### A table of calculated mean nearest-neighbour distance and band gap for films that contain scandium

The table lists the mean nearest-neighbour distance and band gap of 10 films that contain scandium, calculated with PBEsol in the unnamed code.

| crystal | crystal structure | film | mean nearest-neighbour distance (Å) | band gap (eV) |
|---|---|---|---|---|
| Y4ScAs5(001) | I4/m | 8.5 Å | 2.777 | 0.00 |
| ScWO4(010) | Cmmm | 3.5 Å | 1.969 | 0.00 |
| ScTaC2(11-20) | R-3m | 9.5 Å | 2.129 | 0.00 |
| ScZrGa2Ge2(010) | Amm2 | 5.8 Å | 2.765 | 0.00 |
| Sc5NiAg4(110) | P4/mmm | 9.3 Å | 2.735 | 0.00 |
| Sc2AlInN4(010) | Cm | 7.8 Å | 2.049 | 0.51 |
| ScAlN2(110) | P4/mmm | 10.7 Å | 2.077 | 1.23 |
| ScInN2(010) | Cm | 8.9 Å | 2.065 | 1.27 |
| ScN(110) | zinc blende | 8.6 Å | 2.041 | 1.45 |
| ScZnInO4(11-20) | R3m | 5.1 Å | 1.959 | 1.75 |

In general, a larger mean nearest-neighbour distance went together with a smaller band gap, although not in every case. The comparison of ScAlN2(110) with ScWO4(010) ran counter to this: a mean nearest-neighbour distance of 2.077 Å against 1.969 Å came with a band gap of 1.23 eV against 0.00 eV, so the band gap of ScAlN2(110) was larger. For the 4 crystals that contain nitrogen, the mean band gap came to 1.11 eV. For the remaining crystals it came to 0.29 eV.